### Density, volume per atom and lattice parameter c of crystals with the hcp structure

Calculations with CHGNet 0.3.0 in the chgnet package supplied the density, volume per atom and lattice parameter c shown for the 8 crystals with the hcp structure in this table.

```json
[
  {"crystal": "Os", "density (g/cm³)": 22.000, "volume per atom (Å³)": 14.358, "c (Å)": 4.31},
  {"crystal": "Ir", "density (g/cm³)": 21.910, "volume per atom (Å³)": 14.568, "c (Å)": 4.40},
  {"crystal": "Cd", "density (g/cm³)": 8.248, "volume per atom (Å³)": 22.633, "c (Å)": 5.52},
  {"crystal": "Cr", "density (g/cm³)": 7.240, "volume per atom (Å³)": 11.925, "c (Å)": 4.29},
  {"crystal": "Zn", "density (g/cm³)": 7.067, "volume per atom (Å³)": 15.362, "c (Å)": 5.00},
  {"crystal": "Sc", "density (g/cm³)": 3.029, "volume per atom (Å³)": 24.642, "c (Å)": 5.30},
  {"crystal": "Al", "density (g/cm³)": 2.696, "volume per atom (Å³)": 16.620, "c (Å)": 4.80},
  {"crystal": "Cs", "density (g/cm³)": 1.851, "volume per atom (Å³)": 119.217, "c (Å)": 9.03}
]
```

As a rule, though with exceptions, a crystal whose volume per atom is larger has a lower density. Not every pair follows it, however. For Ir the volume per atom is 14.568 Å³ and for Cr it is 11.925 Å³, so Ir has the larger volume per atom, but its density of 21.910 g/cm³ is higher than the 7.240 g/cm³ found for Cr. Although Ir has the larger volume per atom, it is the denser of the two because its atoms are heavier on average, at 192.2 u against 52.0 u for Cr. The density ranges from 1.851 g/cm³ for Cs to 22.000 g/cm³ for Os.